### Band gaps of crystals of four elements

11 crystals of four elements were calculated with HSE06@PBE in GPAW 26.7.0. The table gives their band gaps. All geometries come from a prior relaxation with PBEsol. Mean atomic mass needs no calculation. The formula fixes it.

```
crystal       structure  band gap (eV)  mean atomic mass (u)
Cs2Ca2BrCl5        Cmmm            6.4                    60
Cs4MgAs2Cl12       R-3m            4.1                    60
ZrSiSn2O8          Cmm2            3.8                    40
Hf2ZnHgO6            R3            3.4                    72
LiZn3SbO6          R-3c            3.2                    38
PbBiClO2           Cmcm            3.0                    97
BaHg2Si2S7           Pc            2.9                    68
WSiGe2O8             C2            2.7                    40
Al5GaPN5             Cm            2.6                    25
BeCd2SeS2          Imm2            2.6                    63
Al4SbAsP2           I-4            1.8                    46
```

The band gap is largest for Cs2Ca2BrCl5 at 6.4 eV and smallest for Al4SbAsP2 at 1.8 eV. Mean atomic mass and band gap look unrelated across these entries. The 3 crystals that contain chlorine have a mean band gap of 4.5 eV, the others one of 2.9 eV.